Calculated values of band gap, electron affinity and ionisation energy for films with (001) faces that contain oxygen

Calculations with LAK, carried out in VASP 6.6.1, gave the band gap, electron affinity and ionisation energy of 19 films with (001) faces that contain oxygen shown in the table. Prior to these calculations, the structures were relaxed with PBE.

| crystal | crystal structure | film | band gap (eV) | electron affinity (eV) | ionisation energy (eV) |
|---|---|---|---|---|---|
| CdSnO3(001) | Pnma | 5.6 Å | 1.29 | 5.273 | 6.6 |
| SrO(001) | rock salt | 13.0 Å | 2.74 | 1.117 | 3.9 |
| ZrSnO4(001) | I4_1/amd | 3.4 Å | 0.93 | 5.627 | 6.6 |
| TiO2(001) | C2/m | 6.3 Å | 3.07 | 4.214 | 7.3 |
| KClO4(001) | – | 7 Å, O at the surface | 6.18 | 1.746 | 7.9 |
| LiAlO2(001) | P4_12_12 | 4.7 Å | 4.00 | 2.418 | 6.4 |
| LuScO3(001) | C2/m | 5.9 Å | 4.04 | 2.347 | 6.4 |
| NaBiO2(001) | C2/c | 9.6 Å | 2.35 | 2.363 | 4.7 |
| AlPO4(001) | P2_1 | 13.5 Å | 4.97 | 3.305 | 8.3 |
| Ag2CO3(001) | P2_1/m | 10.0 Å | 1.49 | 4.890 | 6.4 |
| ZnWO4(001) | P2/c | 10.0 Å | 3.65 | 4.499 | 8.1 |
| NiWO4(001) | P2/c | 7.4 Å | 1.86 | 6.081 | 7.9 |
| SnO2(001) | I4_1/amd | 15.6 Å | 0.37 | 6.281 | 6.7 |
| SiO2(001) | P4_12_12 | 8.9 Å | 3.99 | 4.479 | 8.5 |
| GeO2(001) | P4_12_12 | 7.3 Å | 2.63 | 5.859 | 8.5 |
| ZnSn2O5(001) | Cmcm | 15.6 Å | 1.18 | 5.617 | 6.8 |
| LuNbO4(001) | P2_1 | 16.0 Å | 2.88 | 1.230 | 4.1 |
| KSeClO3(001) | – | 7 Å, Se at the surface | 1.60 | 4.430 | 6.0 |
| Ag2SO4(001) | Fddd | 12.3 Å | 1.80 | 4.789 | 6.6 |

The electron affinity ranged from 1.117 eV for SrO(001) to 6.281 eV for SnO2(001). On the whole, the band gap and the electron affinity moved in opposite directions: crystals whose band gap was larger mostly had a smaller electron affinity. For AlPO4(001) and SrO(001), the relation was reversed: AlPO4(001) had the larger band gap (4.97 eV, compared with 2.74 eV), yet its electron affinity (3.305 eV) was larger than that of SrO(001) (1.117 eV). The 4 crystals that contain tin had a mean electron affinity of 5.699 eV, compared with 3.584 eV for the remainder. A similar band gap did not imply a similar electron affinity: LuScO3(001) (4.04 eV) and SiO2(001) (3.99 eV) had values of electron affinity of 2.347 eV and 4.479 eV, respectively.